Crystals that contain zinc: formation energy, volume per atom, band gap and maximum zone-centre phonon frequency without LO shift

Using the unnamed code at the r2SCAN level, we obtained the formation energy, volume per atom, band gap and maximum zone-centre phonon frequency without LO shift of 8 crystals that contain zinc, as listed below.

```
crystal               formation energy (eV/atom)  volume per atom (Å³)  band gap (eV)  max. phonon at Γ, no LO shift (cm⁻¹)
LaZn2 (P6/mmm)                            -0.366                 22.79           0.00                                165.76
HfZn3 (Fm-3m)                             -0.082                 15.71           0.00                                188.43
Cu2ZnSnSe4 (I-42m)                        -0.471                 23.11           0.00                                227.79
ZnCu2GeTe2Se2 (P1)                        -0.322                 24.39           0.23                                238.22
ZnCdHgSe3 (Imm2)                          -0.604                 26.89           0.53                                202.34
Zn2HgS3 (I2_12_12_1)                      -0.570                 19.42           0.70                                336.20
ZnCdSi2As4 (I-4)                          -0.234                 22.70           1.30                                393.61
Zn5CdSe2S4 (P3m1)                         -0.902                 21.52           1.92                                340.41
```

A higher maximum zone-centre phonon frequency without LO shift is, for most entries, accompanied by a larger band gap. Exceptions do occur. Cu2ZnSnSe4 has a higher maximum zone-centre phonon frequency without LO shift than ZnCdHgSe3 (227.79 cm⁻¹ against 202.34 cm⁻¹), yet its band gap is smaller (0.00 eV against 0.53 eV).